The formation energy and mean nearest-neighbour distance given below for 13 crystals that contain iodine were obtained from SevenNet-0 calculations performed with SevenNet. The mean atomic mass requires no calculation, being determined by the composition of each crystal.

```
crystal             structure  mean atomic mass (u)  formation energy (eV/atom)  mean nearest-neighbour distance (Å)
KNaBi8I2O12              Immm                 90.82                      -1.090                                 2.38
CsPbI3       cubic perovskite                144.16                      -1.144                                 3.46
Li8I7Cl                 Fm-3m                 61.20                      -1.362                                 2.91
Rb2SnI6                 Fm-3m                116.78                      -1.043                                 3.20
Bi2IBrO2               Pmn2_1                109.46                      -1.038                                 2.51
Rb2HfI5Cl                I4mm                113.26                      -1.489                                 3.03
K3LaI6                  Fm-3m                101.76                      -1.562                                 3.45
Cu6I3Br2F                P31m                 78.40                      -0.355                                 2.36
NaPb2IO6                Fm-3m                 66.03                      -0.961                                 2.14
Bi4INO4                  C2/m                104.08                      -0.699                                 2.34
CsSnI3       cubic perovskite                126.46                      -1.090                                 3.40
K2ReI6                  Fm-3m                113.98                      -0.800                                 3.03
NaIO2F2                  Cmcm                 36.65                      -1.481                                 1.99
```

Crystals with a larger mean nearest-neighbour distance generally also have a higher mean atomic mass, although the trend is not without exceptions. Li8I7Cl and Bi4INO4 provide a counterexample. The mean nearest-neighbour distance of Li8I7Cl is larger (2.91 Å against 2.34 Å), but the mean atomic mass of Li8I7Cl is lower (61.20 u against 104.08 u). Another such case involves K3LaI6 and K2ReI6. Here K3LaI6 has the larger mean nearest-neighbour distance (3.45 Å versus 3.03 Å), whereas its mean atomic mass (101.76 u) is lower than that of K2ReI6 (113.98 u). CsPbI3 shows the largest mean nearest-neighbour distance of all entries, 3.46 Å. At the other end of the range lies NaIO2F2, with 1.99 Å.